This table reports the formation energy and lattice parameter a of 13 crystals of space group P4mm that contain arsenic, calculated with PBE using the unnamed code.

| crystal | formation energy (eV/atom) | a (Å) |
|---|---|---|
| Ba2Cd2BiAsF2 | −1.7960 | 4.5758 |
| La2AsClF2 | −2.8026 | 4.2165 |
| In3AsP2 | −0.0155 | 3.9853 |
| GaIn2AsP2 | 0.0208 | 3.9074 |
| LiZnFe2As2 | −0.2641 | 3.8804 |
| Ga2InAsP2 | −0.0088 | 3.8057 |
| Ga3AsP2 | −0.0393 | 3.6956 |
| Zn2Ni2SbAs | −0.0981 | 3.6317 |
| Zn2Ni2BiAs | −0.0256 | 3.6204 |
| AuAsO2 | −0.0915 | 3.5491 |
| Zn2Ni2AsP | −0.0881 | 3.4873 |
| NbCrW2As2 | −0.0463 | 3.2528 |
| NbCrW2AsP | −0.1455 | 3.2133 |

The smallest lattice parameter a is found for NbCrW2AsP (3.2133 Å), the largest lattice parameter a for Ba2Cd2BiAsF2 (4.5758 Å). Here the lattice parameter a and the formation energy appear to be largely unrelated.